Below are band gap, mean nearest-neighbour distance, density and formation energy for 6 crystals of space group Cm. They come from calculations with LDA, carried out in SIESTA 5.4.2.

```
crystal     band gap (eV)  mean nearest-neighbour distance (Å)  density (g/cm³)  formation energy (eV/atom)
Al2In3BAs6          0.313                                2.335              5.1                      -0.165
Ga4Sb2AsP           0.000                                2.450              5.3                      -0.192
Ga3Se2S             0.938                                2.388              4.8                      -0.631
TaMoSe4             0.000                                2.548              8.2                      -0.746
Al2B2SbN3           0.000                                1.680              3.8                      -0.805
TaWS4               0.000                                2.411              7.9                      -1.224
```

Of all entries, TaMoSe4 shows the largest mean nearest-neighbour distance (2.548 Å) and Al2B2SbN3 the smallest (1.680 Å). There is a tendency for density and mean nearest-neighbour distance to go up together, with some exceptions. For Al2In3BAs6 and Ga3Se2S the order is different: Al2In3BAs6 has the higher density (5.1 g/cm³ versus 4.8 g/cm³), while its mean nearest-neighbour distance (2.335 Å) is smaller than that of Ga3Se2S (2.388 Å).

With LDA, calculated band gaps tend to come out smaller than the measured values. As is usual for LDA, the volumes are probably slightly smaller than measured, and the densities slightly higher.